The table below contains 15 crystals of space group P-6m2. For each of them it gives the c-axis phonon-limited resistivity at 300 K, elastic constant C12 and elastic constant C33, which were calculated with PBEsol using the unnamed code.

```
crystal    c-axis phonon-limited resistivity at 300 K (μΩ cm)  C12 (GPa)  C33 (GPa)
Nb2SiC                                                   79.3        221     450.60
Ta2NbCN2                                                 66.4        208     839.44
TiNb2CN2                                                 43.4        191     786.43
Ti3MoN4                                                  41.4        214     828.00
HfTaAlC                                                  33.6         95     289.96
Ta3MoN4                                                  28.2        200     810.57
TaNb5N6                                                  17.6        223     671.28
Mo2SbAs                                                  17.6        103     350.52
Mo2BAs                                                   17.1        144     505.54
InAu2Sn                                                  16.9         87     155.81
ZrTaN2                                                   13.2        187     590.20
TiCo6W                                                   10.8        192     538.45
InCu2Sn                                                   8.1         87     151.18
Zn3Pt                                                     7.6         95     210.81
Ni3Cu3Sn2                                                 6.8        124     271.13
```

The elastic constant C33 ranges from 151.18 GPa for InCu2Sn to 839.44 GPa for Ta2NbCN2. In most cases, a crystal whose elastic constant C33 is higher also has an elastic constant C12 that is higher, although there are exceptions.

Compare TiNb2CN2 with Nb2SiC. Although TiNb2CN2 has the higher elastic constant C33 (786.43 GPa, against 450.60 GPa for Nb2SiC), its elastic constant C12 of 191 GPa is lower than the 221 GPa of Nb2SiC. The same kind of exception appears for Ta2NbCN2 and TaNb5N6. Although Ta2NbCN2 has the higher elastic constant C33, with 839.44 GPa against 671.28 GPa, the elastic constant C12 of Ta2NbCN2 is lower, at 208 GPa compared with 223 GPa for TaNb5N6. The 6 crystals that contain nitrogen have a mean elastic constant C33 of 754.32 GPa, and the others one of 324.89 GPa.